Calculated volume per atom and formation energy of crystals of space group I4mm

For 19 crystals of space group I4mm, the volume per atom and formation energy were calculated with LDA, using VASP, and are collected in the table that follows.

```
crystal        volume per atom (Å³)  formation energy (eV/atom)
Ca2ZrTiS2O4                    15.7                      -3.071
SrLi2TaNbO7                    11.5                      -3.064
ZrWO5                          19.2                      -2.830
TaVO5                          16.7                      -2.692
Zr2TiSnPb4O12                  13.4                      -2.548
Cr3MoO12                       12.7                      -1.864
YSc2Ga2N5                      11.2                      -1.351
YSc2In2N5                      12.2                      -1.287
Ti2NbC2N                       10.0                      -1.247
RbCaLi2Se4                     21.9                      -1.233
InBiTeO2                       18.3                      -1.153
RbLi2PbSe4                     22.9                      -0.823
LaRuSi3                        17.5                      -0.755
SrRhGe3                        19.4                      -0.654
TaNbVC3                        10.2                      -0.559
Sn2Pb3TeSe4                    28.0                      -0.432
Ni6SbSe2                       13.3                      -0.247
Hg3Sn2TeSe4                    24.5                      -0.236
MnFe2Co2                        9.7                      -0.046
```

The largest volume per atom in the table belongs to Sn2Pb3TeSe4 (28.0 Å³), the smallest to MnFe2Co2 (9.7 Å³). In this table, the formation energy and the volume per atom show no clear relation to each other. The crystals Ti2NbC2N and RbCaLi2Se4 have nearly the same formation energy (-1.247 eV/atom and -1.233 eV/atom) but clearly different volumes per atom (10.0 Å³ and 21.9 Å³). If we separate the 3 crystals that contain tellurium from the rest, we find a mean volume per atom of 23.6 Å³ for them and of 14.8 Å³ for the others.

LDA usually gives volumes slightly smaller than measured, and hence densities slightly too high. These calculations say nothing about whether all of the crystals can be made. Some are purely hypothetical and exist only on paper.